For 6 crystals of two elements, the table shows density and mean nearest-neighbour distance. These are results of ωB97X calculations run in VASP 6.6.1. The mean atomic mass comes from the formula, not from the calculations.

| crystal | structure | mean atomic mass (u) | density (g/cm³) | mean nearest-neighbour distance (Å) |
|---|---|---|---|---|
| Li2O | rutile | 10 | 1.7 | 1.90 |
| Na2O | rutile | 21 | 2.1 | 2.29 |
| K2O | rutile | 31 | 2.0 | 2.67 |
| Rb2O | rutile | 62 | 3.4 | 2.81 |
| PbS2 | I4/mcm | 90 | 6.1 | 2.42 |
| PbSe2 | I4/mcm | 122 | 7.1 | 2.66 |

- At the top of the range in density stands PbSe2, with 7.1 g/cm³. At the bottom stands Li2O, with 1.7 g/cm³.
- On the whole, the mean atomic mass is higher where the density is higher.
- Na2O goes against this. Its density is higher than that of K2O (2.1 g/cm³ against 2.0 g/cm³), yet its mean atomic mass is lower (21 u against 31 u).
- In g/cm³, the density is 1.6605 times the mean atomic mass in u divided by the volume per atom in Å³.
- There is no steady trend in the density across Li2O 1.7 g/cm³, Na2O 2.1 g/cm³, K2O 2.0 g/cm³, Rb2O 3.4 g/cm³, a series in which one element descends one group.